## Elastic constant C13, shear modulus and Poisson's ratio computed for crystals that contain gallium

I calculated the elastic constant C13, shear modulus and Poisson's ratio of 12 crystals that contain gallium with PBEsol, using the unnamed plane-wave code, and the values are collected in the table below.

\begin{tabular}{lrrrr}
\hline
crystal & structure & C13 (GPa) & shear modulus (GPa) & Poisson's ratio \\
\hline
AlGaCO & P3m1 & 95.83 & 58.27 & 0.301 \\
Lu5Y2GaN8 & P4/mmm & 90.83 & 134.02 & 0.200 \\
Zr2GaSb3 & P-4m2 & 56.92 & 71.09 & 0.216 \\
BaGa3Cu & I4mm & 50.13 & 34.04 & 0.266 \\
Y4GaAgHg2 & R-3m & 48.07 & 29.41 & 0.326 \\
Al2GaB3P6 & P3m1 & 46.26 & 71.97 & 0.231 \\
GaAgTe2 & I-42d & 41.45 & 18.25 & 0.335 \\
GaBAs2 & P3m1 & 36.54 & 59.72 & 0.232 \\
LaGaRu & P4/nmm & 27.69 & 22.14 & 0.349 \\
Ga5Sb4As & R3m & 27.25 & 31.90 & 0.254 \\
BaMgGa & P4/nmm & 17.82 & 15.35 & 0.256 \\
GaTlTe2 & I4/mcm & 17.56 & 16.47 & 0.259 \\
\hline
\end{tabular}

As far as I can see, shear modulus and elastic constant C13 tend to rise together here. Compare Al2GaB3P6 with AlGaCO. The shear modulus of Al2GaB3P6 is 71.97 GPa, that of AlGaCO 58.27 GPa, but the elastic constant C13 of Al2GaB3P6, 46.26 GPa, is lower than that of AlGaCO, 95.83 GPa. Of all the crystals here, Lu5Y2GaN8 has the highest shear modulus, 134.02 GPa, and BaMgGa the lowest shear modulus, 15.35 GPa.

One caveat: calculations of this sort cannot confirm that every crystal here can be made, and some are only known on paper.